**The band gap, density, maximum zone-centre phonon frequency without LO shift and minimum optical phonon frequency of crystals of two elements from calculation**

For 6 crystals of two elements, the band gap, density, maximum zone-centre phonon frequency without LO shift and minimum optical phonon frequency were computed at the rev-vdW-DF2 level with VASP 6.6.1. The values are given in the table.

```
crystal           band gap (eV)  density (g/cm³)  max. phonon at Γ, no LO shift (cm⁻¹)  min. optical phonon at Γ (cm⁻¹)
CoN2 (CdI2 type)            0.0              5.7                                529.92                           −253.2
PI3 (P6_3)                  1.8              4.4                                282.11                             33.0
Ge7Pb (Amm2)                0.0              5.7                                257.55                             24.6
GeI4 (P-43m)                0.5              4.5                                229.93                             44.0
Nb3Cu (Cmmm)                0.0              8.6                                225.86                             87.1
GeS (R3m)                   0.4              4.3                                192.39                            113.4
```

The density tended to fall as the band gap rose. The comparison of PI3 with GeS ran counter to this: a band gap of 1.8 eV against 0.4 eV came with a density of 4.4 g/cm³ against 4.3 g/cm³, so the density of PI3 was higher.

Where a negative frequency appeared in the table, it represented an imaginary mode, and the corresponding structure was therefore taken as not stable in this form.